Point defects in crystals that contain tin: distance to the site's neighbours and change in volume per atom

Calculated distance to the site's neighbours and change in volume per atom are given for 6 point defects in crystals that contain tin. The calculations used PBEsol and were run in Quantum ESPRESSO.

| crystal | crystal structure | defect | mean distance to neighbours (Å) | change in volume (%) |
|---|---|---|---|---|
| GeSnO4 | Cmmm | Cl-doped, cell of 24 atoms | 2.422 | 7.30 |
| Si7Sn | R3m | 14.3% Al | 2.510 | 2.79 |
| Ge5Sn3 | Pmc2_1 | 5% As | 2.606 | 0.49 |
| PtSn2 | fluorite | Bi-doped, cell of 24 atoms | 2.888 | 1.16 |
| Ti2Sn | P6_3/mmc | 8.33% In | 2.913 | 0.04 |
| BaSn5 | P6/mmm | 3.33% Ge | 2.931 | -0.81 |

The change in volume per atom and the distance to the site's neighbours broadly move in opposite directions: a larger change in volume per atom usually comes with a smaller distance to the site's neighbours. A counterexample is Bi-doped PtSn2 against Ge5Sn3 with 5% As: its change in volume per atom is larger (1.16 % against 0.49 %), but its distance to the site's neighbours of 2.888 Å is larger than the 2.606 Å of Ge5Sn3 with 5% As. Of the crystals listed, Cl-doped GeSnO4 has the largest change in volume per atom, at 7.30 %, and BaSn5 with 3.33% Ge the smallest, at -0.81 %.